Computed density and volume per atom for crystals with the rock-salt structure

The table below lists the density and volume per atom of 6 crystals with the rock-salt structure, calculated with SevenNet-l3i5 in SevenNet. The mean atomic mass follows from the chemical formula, so it does not depend on the calculations.

```
crystal	density (g/cm³)	volume per atom (Å³)	mean atomic mass (u)
NaH	1.4	14.0	12.0
CaO	3.3	14.2	28.0
BaSe	4.8	37.4	108.2
SrO	4.9	17.6	51.8
BaO	5.8	22.1	76.7
PtSi	11.3	16.4	111.6
```

In general, a larger volume per atom goes with a higher mean atomic mass, although the trend is not strict. BaO and PtSi run against this tendency. BaO has the larger volume per atom of the two (22.1 Å³ and 16.4 Å³), while its mean atomic mass is lower (76.7 u and 111.6 u). When one element is exchanged for the next member further down its group, as in CaO 14.2 Å³, SrO 17.6 Å³, BaO 22.1 Å³, the volume per atom grows each time. Of all entries, BaSe shows the largest volume per atom and NaH the smallest, with values of 37.4 Å³ and 14.0 Å³.